Crystals that contain hafnium and their mean nearest-neighbour distance, density and formation energy

Using VASP at the PBEsol level, we obtain the mean nearest-neighbour distance, density and formation energy for 10 crystals that contain hafnium. The table below summarizes them.

\begin{tabular}{lrrrr}
\hline
crystal & structure & mean nearest-neighbour distance (Å) & density (g/cm³) & formation energy (eV/atom) \\
\hline
Hf3Nb2C2N3 & Imm2 & 2.2308 & 11.584 & -1.370 \\
HfCoPtSi2 & I-4m2 & 2.4162 & 11.381 & -0.822 \\
Hf2TiNb2C2N3 & Imm2 & 2.1911 & 10.014 & -1.351 \\
Hf2CoNi3Si4 & Cm & 2.3535 & 8.883 & -0.821 \\
HfTi2Nb3N6 & C2/m & 2.1306 & 8.581 & -1.597 \\
HfCd2SnO6 & P4/m & 2.1115 & 8.223 & -1.954 \\
BaSrHf2O6 & Pmm2 & 2.2240 & 8.020 & -3.482 \\
HfMn5O6 & P-6 & 2.0367 & 7.000 & -1.509 \\
Sr3HfTiSnO9 & Amm2 & 2.1206 & 6.395 & -3.023 \\
HfSnS4 & Cmmm & 2.4983 & 5.234 & -0.879 \\
\hline
\end{tabular}

The formation energy spans a range from -3.482 eV/atom for BaSrHf2O6 to -0.821 eV/atom for Hf2CoNi3Si4. On the whole, the mean nearest-neighbour distance grows with the formation energy, although the trend admits exceptions. Compare HfMn5O6 with BaSrHf2O6. The formation energy of HfMn5O6 is higher (-1.509 eV/atom against -3.482 eV/atom), while its mean nearest-neighbour distance is smaller (2.0367 Å against 2.2240 Å). Another exception involves Hf2CoNi3Si4 and HfSnS4. Although Hf2CoNi3Si4 has the higher formation energy of the two, -0.821 eV/atom compared with -0.879 eV/atom, its mean nearest-neighbour distance (2.3535 Å) is smaller than that of HfSnS4 (2.4983 Å). Averaged over the 4 crystals that contain oxygen, the formation energy is -2.492 eV/atom. For the rest of the table it is -1.140 eV/atom.